### Results for crystals of space group C222_1: density, maximum zone-centre phonon frequency without LO shift and minimum optical phonon frequency

Calculations with PET-OMat-S, carried out in UPET 0.3.1, gave the density, maximum zone-centre phonon frequency without LO shift and minimum optical phonon frequency of 7 crystals of space group C222_1 shown in the table.

\begin{tabular}{lrrr}
\hline
crystal & density (g/cm³) & max. phonon at Γ, no LO shift (cm⁻¹) & min. optical phonon at Γ (cm⁻¹) \\
\hline
YGaSb2 & 6.45 & 219 & 35.4 \\
NaLiIn2Se4 & 3.88 & 308 & 19.8 \\
NaLiGa2Se4 & 3.73 & 305 & 23.5 \\
Si3GeC2 & 3.71 & 710 & 147.9 \\
SnO2 & 3.58 & 881 & -91.9 \\
GeO2 & 3.42 & 1008 & -59.1 \\
SiO2 & 2.13 & 1232 & 46.0 \\
\hline
\end{tabular}

Within this table, the minimum optical phonon frequency could not be predicted from the maximum zone-centre phonon frequency without LO shift. For the 3 crystals that contain oxygen, the minimum optical phonon frequency averaged -35.0 cm⁻¹. The other crystals averaged 56.6 cm⁻¹.

In the table, imaginary phonon frequencies were listed as negative numbers. Their presence showed that the structure was not stable in the form considered.